Calculated density of states near the Fermi level and maximum atomic spin moment for crystals of three elements

None of the values in this table are measured. The density of states near the Fermi level and maximum atomic spin moment of these 11 crystals of three elements come from PBE calculations carried out in PySCF. The structures used here had already been relaxed with another method, PBEsol.

```
crystal          structure  DOS within 0.2 eV of the Fermi level (states/eV per atom)  max. spin moment of an atom (μB)
Dy3AlN               Pm-3m                                                      3.522                               5.3
NdAuSn              P6_3mc                                                      3.330                               3.6
TmInAg2            Heusler                                                      3.302                               1.4
DyPtBi        half-Heusler                                                      2.427                               5.1
DyAuGe              P6_3mc                                                      1.780                               4.9
Ru4SiGe              P-6m2                                                      1.327                               0.0
Fe4Si3Pb                R3                                                      0.785                               1.7
Mn2CoO3              P-3m1                                                      0.724                               4.5
GdRh3B               Pm-3m                                                      0.684                               7.0
Mn4Te3Se             P-6m2                                                      0.653                               4.2
RuPbO3    cubic perovskite                                                      0.607                               0.8
```

Sorting the table by maximum atomic spin moment does not put the density of states near the Fermi level in any recognisable order. The largest maximum atomic spin moment in the table belongs to GdRh3B, at 7.0 μB, and the smallest to Ru4SiGe, at 0.0 μB.